The table below lists elastic constant C12, transverse speed of sound and Poisson's ratio for 9 crystals that contain silver, calculated with PET-MAD-S 1.6 in UPET.

```
crystal,C12 (GPa),transverse speed of sound (km/s),Poisson's ratio
Ca3Ag3As2P (P-62m),39.93,2.68,0.2433
Ca3Ag3SbP2 (P-62m),42.28,2.59,0.2553
BeAg2SnSe4 (I-42m),46.15,1.86,0.3362
K2AgF4 (I4/mmm),21.41,2.10,0.3438
InAg5 (R32),69.34,1.64,0.3445
InAg7 (Fm-3m),69.04,1.59,0.3531
NaAgCl2 (R-3m),27.22,1.73,0.3565
GaAg2BS4 (I-4),62.86,1.98,0.3846
Al3Ga3Ag2 (P-4m2),65.44,1.39,0.4290
```

Crystals with a higher transverse speed of sound tend to have a lower elastic constant C12, though not without exceptions. The tendency breaks for Ca3Ag3As2P and K2AgF4. Although the transverse speed of sound of Ca3Ag3As2P (2.68 km/s) is higher than that of K2AgF4 (2.10 km/s), the elastic constant C12 of Ca3Ag3As2P (39.93 GPa) is higher than that of K2AgF4 (21.41 GPa). Elastic constant C12 ranges from 21.41 GPa for K2AgF4 to 69.34 GPa for InAg5.